# Table of band gap and lattice parameter c for crystals of space group P2_1/m that contain nitrogen

Below are calculated values of band gap and lattice parameter c for 11 crystals of space group P2_1/m that contain nitrogen. All calculations used PBEsol in the unnamed code.

```
crystal,band gap (eV),c (Å)
Ti3P2N2,0.000,7.322
Sn3P2N2,0.000,9.483
Nb2Cr2CN,0.000,7.219
Si3P2N2,0.000,8.322
Ta4CN,0.000,10.706
Ge3P2N2,0.164,8.983
YGa2N3,1.163,8.542
Sc2InN3,1.201,7.846
Hf2GeN4,1.521,8.612
HfSi2N4,2.233,7.906
Ge2SiN4,2.851,7.914
```

No clear relation between the band gap and the lattice parameter c is apparent in these data. Series with one element exchanged down a group: Si3P2N2 0.000 eV, Ge3P2N2 0.164 eV, Sn3P2N2 0.000 eV. The band gap follows no single direction.